# Crystals that contain silicon compared by minimum direct gaps

We calculated the minimum direct gaps of 6 crystals that contain silicon with PBEsol+D3(BJ), using SIESTA, and collected the results in the table below. The crystal structures used here had been relaxed beforehand with HSE06. We list the mean atomic mass for reference. It is taken from the formula rather than computed.

| crystal | mean atomic mass (u) | minimum direct gap (eV) |
|---|---|---|
| Si3Sn3N8 (Pm) | 39 | 1.777 |
| SiC (P3m1) | 20 | 2.751 |
| ZnSiAs2 (I-42d) | 61 | 1.194 |
| GeSiC2 (P3m1) | 31 | 3.177 |
| Zn4SiSn3P8 (C2) | 56 | 1.286 |
| CdCu2SiTe4 (Ama2) | 97 | 0.361 |

Of all the crystals listed, GeSiC2 has the largest minimum direct gap at 3.177 eV, while CdCu2SiTe4 has the smallest at 0.361 eV. Crystals with a higher mean atomic mass tend to have a smaller minimum direct gap, though not in every case. The trend does not hold for GeSiC2 and SiC. The mean atomic mass is 31 u for GeSiC2 and 20 u for SiC, while the minimum direct gap is 3.177 eV for GeSiC2, which is larger than the 2.751 eV of SiC.